Entropy at 298 K and shear modulus in a set of crystals of three elements

Listed here are 8 crystals of three elements together with their entropy at 298 K and shear modulus, each value having been calculated at the PET-OMAD-S level in UPET.

| crystal | entropy at 298 K (J/(K·mol of atoms)) | shear modulus (GPa) |
|---|---|---|
| Na4BrCl3 (Pm-3m) | 38 | 14.5 |
| GaAlAs2 (I-42d) | 31 | 36.8 |
| Mg3ZnTe4 (P-43m) | 40 | 13.0 |
| Nb6IrSn (Pm-3) | 36 | 70.9 |
| Al4NiOs3 (Im-3m) | 26 | 110.2 |
| LuHf2B6 (R-3m) | 16 | 203.1 |
| YTlTe2 (R-3m) | 50 | 20.2 |
| CaMg2N2 (P-3m1) | 18 | 77.8 |

Among the crystals in the table, LuHf2B6 has the highest shear modulus, at 203.1 GPa, while Mg3ZnTe4 has the lowest, at 13.0 GPa. A higher shear modulus is usually accompanied by a lower entropy at 298 K in this table. Not every pair follows the trend. Nb6IrSn, whose shear modulus is higher than that of GaAlAs2 (70.9 GPa versus 36.8 GPa), has an entropy at 298 K of 36 J/(K·mol of atoms), which is higher than the 31 J/(K·mol of atoms) found for GaAlAs2.